Calculated minimum direct gap, volume per atom and density for crystals that contain germanium

In this exercise we look at 14 crystals that contain germanium. Their minimum direct gap, volume per atom and density were calculated with LDA, using CP2K 2026.2, and are listed in the table. Mean atomic masses come straight from the formula, not from the calculations.

<table>
<tr><th>crystal</th><th>structure</th><th>minimum direct gap (eV)</th><th>volume per atom (Å³)</th><th>density (g/cm³)</th><th>mean atomic mass (u)</th></tr>
<tr><td>ScGeBiTe4</td><td>R3m</td><td>0.66</td><td>29.12</td><td>6.819</td><td>119.6</td></tr>
<tr><td>Ge2SiN4</td><td>I-42d</td><td>3.15</td><td>10.38</td><td>5.244</td><td>32.8</td></tr>
<tr><td>TiGeO4</td><td>F-43m</td><td>4.56</td><td>21.85</td><td>2.337</td><td>30.7</td></tr>
<tr><td>Ge2Sb4Te7Se</td><td>Cm</td><td>0.21</td><td>29.03</td><td>6.555</td><td>114.6</td></tr>
<tr><td>SiGe</td><td>Cm</td><td>0.97</td><td>20.61</td><td>4.058</td><td>50.4</td></tr>
<tr><td>SiGe11</td><td>P3m1</td><td>0.36</td><td>21.63</td><td>5.292</td><td>68.9</td></tr>
<tr><td>CdGe2I6</td><td>P-3m1</td><td>1.95</td><td>33.90</td><td>5.546</td><td>113.2</td></tr>
<tr><td>Si3Ge5</td><td>P3m1</td><td>0.48</td><td>20.88</td><td>4.447</td><td>55.9</td></tr>
<tr><td>SiGe15</td><td>P3m1</td><td>0.18</td><td>21.65</td><td>5.358</td><td>69.8</td></tr>
<tr><td>Si2Ge4SnPb</td><td>I-4</td><td>0.37</td><td>23.94</td><td>5.832</td><td>84.1</td></tr>
<tr><td>Si3Ge</td><td>Pm</td><td>0.59</td><td>20.07</td><td>3.245</td><td>39.2</td></tr>
<tr><td>Sc2Ge2O5</td><td>P-3m1</td><td>0.89</td><td>12.38</td><td>4.698</td><td>35.0</td></tr>
<tr><td>ScGe2SbTe5</td><td>P3m1</td><td>0.29</td><td>27.82</td><td>6.301</td><td>105.6</td></tr>
<tr><td>SiGeSn2</td><td>P-4m2</td><td>0.33</td><td>26.52</td><td>5.293</td><td>84.5</td></tr>
</table>

Of all the crystals listed, CdGe2I6 has the largest volume per atom (33.90 Å³) and Ge2SiN4 the smallest (10.38 Å³). On the whole, the volume per atom is larger where the mean atomic mass is higher. The tendency does not hold for SiGe and TiGeO4: SiGe has the higher mean atomic mass, 50.4 u against 30.7 u, but a smaller volume per atom, 20.61 Å³ against 21.85 Å³.